Crystals that contain cobalt, computed mean nearest-neighbour distance and density

For 11 crystals that contain cobalt, the mean nearest-neighbour distance and density were calculated with EAM using LAMMPS. The results are collected in the following table. The mean atomic mass is derived from the formula alone and does not come from the calculations.

```
crystal                mean nearest-neighbour distance (Å)  mean atomic mass (u)  density (g/cm³)
CoAg3 (Cmmm)                                         2.663                    96              9.9
CoPd (P-3m1)                                         2.568                    83             10.4
CoPd (C2/m)                                          2.579                    83             10.4
Ti2TaCo3 (Cm)                                        2.608                    76              8.9
CoCu (P2/m)                                          2.514                    61              8.9
Co2Cu (I4/mcm)                                       2.327                    60              8.3
CoNi3 (I4/mmm)                                       2.493                    59              8.9
Fe3Co4Ni5 (Pmmm)                                     2.505                    58              8.6
FeCoNi2 (Pmm2)                                       2.504                    58              8.6
AlCo3 (Immm)                                         2.469                    51              7.0
AlCoNi (half-Heusler)                                2.348                    48              6.0
```

Crystals with a larger mean nearest-neighbour distance tend to have a higher density as well. Comparing Ti2TaCo3 with CoPd (P-3m1) gives a counterexample. The mean nearest-neighbour distance is larger for Ti2TaCo3 (2.608 Å against 2.568 Å), while the density is lower (8.9 g/cm³ against 10.4 g/cm³). Of the crystals in the table, CoAg3 has the largest mean nearest-neighbour distance (2.663 Å) and Co2Cu the smallest (2.327 Å).